## Calculated electron affinity and ionisation energy of sheets that contain sulfur

For 9 sheets that contain sulfur, the electron affinity and ionisation energy given below were calculated with HSE06@PBE using GPAW. All structures had been relaxed with LDA prior to the calculations reported here.

```
crystal    electron affinity (eV)  ionisation energy (eV)
SnS2                          4.8                     7.3
WS2                           3.3                     5.9
MoS2                          3.6                     6.0
WMoSeS3                       3.4                     5.8
W3MoSe2S6                     3.3                     5.8
PtSnSeS3                      4.5                     6.2
Sn4TeSe2S                     3.2                     4.0
PbS                           2.5                     4.6
Sb2Te2S                       4.0                     5.0
```

Among the crystals listed, SnS2 has the largest electron affinity, at 4.8 eV, and PbS the smallest electron affinity, at 2.5 eV. In most pairs of crystals, the one whose electron affinity is larger also has the higher ionisation energy. One departure from the trend concerns Sb2Te2S and WS2. The electron affinity is 4.0 eV for Sb2Te2S and 3.3 eV for WS2, while the ionisation energy is 5.0 eV and 5.9 eV respectively, so the ionisation energy of Sb2Te2S is lower. The mean electron affinity is 4.2 eV for the 3 crystals that contain tin and 3.4 eV for all other crystals in the table.